## Crystals that contain aluminium: density and mean nearest-neighbour distance

LAMMPS calculations at the EAM level gave the density and mean nearest-neighbour distance of the 13 crystals that contain aluminium listed here. Unlike the other columns, the mean atomic mass follows directly from the formula.

```
crystal,structure,mean atomic mass (u),density (g/cm³),mean nearest-neighbour distance (Å)
AlPb3,Cu3Au type,162.1,9.8,3.38
Mg5Al3,Amm2,25.3,2.1,2.97
MgAl2,CdI2 type,26.1,2.3,2.92
TiAl2,P-3m1,33.9,3.3,2.89
AlAg7,Fm-3m,97.8,9.6,2.88
AlAg,R-3m,67.4,6.7,2.86
AlAg,Pm,67.4,6.7,2.86
Ti3Al5,Pmmm,34.8,3.5,2.83
Al7Cu,Fm-3m,31.6,3.3,2.83
ZrAlNi2,Heusler,58.9,6.6,2.68
AlCu,WC type,45.3,5.8,2.59
Al7Pt3,Im-3m,77.4,7.7,2.54
Al4Ni15,P4/mmm,52.0,7.6,2.47
```

The mean atomic mass tends to be higher where the density is higher. Al4Ni15 runs against this: its density is higher than that of AlAg (R-3m) (7.6 g/cm³ against 6.7 g/cm³), but its mean atomic mass is lower (52.0 u against 67.4 u). Since density is mean atomic mass over volume per atom, AlAg (R-3m) is less dense than Al4Ni15 when its larger volume per atom (16.7 Å³ against 11.4 Å³) outweighs its heavier atoms, which is the case here. AlPb3 has the highest density in the table (9.8 g/cm³), and Mg5Al3 has the lowest (2.1 g/cm³). Averaged over the 3 crystals that contain silver, the density is 7.7 g/cm³. The remaining crystals average 5.2 g/cm³.